I ran WC calculations in GPAW for 12 crystals that contain scandium, and the table gives the resulting mean nearest-neighbour distance, band gap and formation energy.

```
crystal	structure	mean nearest-neighbour distance (Å)	band gap (eV)	formation energy (eV/atom)
YSc2N3	Immm	2.254	0.000	-1.9525
ScAlAs2	P4/mmm	2.663	0.000	-0.7542
YSc2N3	P-3m1	2.284	0.000	-1.9610
ScPdSb	half-Heusler	2.726	0.283	-1.0812
Sc3C2F	P-3m1	2.261	0.345	-1.3768
ScAlN2	R-3m	2.112	0.712	-1.6371
ScIn3O6	R3	2.101	2.153	-2.1058
ScInO3	P3m1	2.111	2.203	-2.5128
ScTaO4	I-4m2	1.991	2.671	-3.2342
Sc4ZnCdO8	F-43m	2.073	3.031	-2.9408
LuScO3	P3m1	2.144	3.578	-3.5222
ScGaO3	R3c	1.984	3.752	-2.7360
```

ScGaO3 shows the smallest mean nearest-neighbour distance (1.984 Å), and ScPdSb the largest (2.726 Å). As a rule, though not without exceptions, a larger mean nearest-neighbour distance goes together with a smaller band gap in this table. One departure from the trend: LuScO3 has a larger mean nearest-neighbour distance than ScIn3O6 (2.144 Å versus 2.101 Å), while its band gap is larger (3.578 eV versus 2.153 eV). ScPdSb and YSc2N3 (Immm) form a further exception: ScPdSb has the larger mean nearest-neighbour distance (2.726 Å against 2.254 Å), yet its band gap of 0.283 eV is larger than the 0.000 eV of YSc2N3 (Immm).